Table of quasiparticle mass enhancement and maximum instantaneous d-shell moment for crystals with the zinc-blende structure

For 6 crystals with the zinc-blende structure, the quasiparticle mass enhancement and maximum instantaneous d-shell moment given here come from PBEsol+DMFT calculations run in w2dynamics. The crystal structures were relaxed beforehand with r2SCAN. DMFT describes the paramagnet at 600 K.

| crystal | mass enhancement | max. instantaneous moment of a d shell (μB) |
|---|---|---|
| MnN | 2.813 | 2.32 |
| PdGe | 1.012 | 0.78 |
| CoN | 1.455 | 1.64 |
| CuS | 1.040 | 0.56 |
| TiN | 1.149 | 1.40 |
| NiN | 1.276 | 1.28 |

The quasiparticle mass enhancement tends to follow the maximum instantaneous d-shell moment: a larger maximum instantaneous d-shell moment usually comes with a larger quasiparticle mass enhancement. The tendency does not hold for PdGe and CuS. With a larger maximum instantaneous d-shell moment (0.78 μB against 0.56 μB), PdGe still has a smaller quasiparticle mass enhancement (1.012 against 1.040).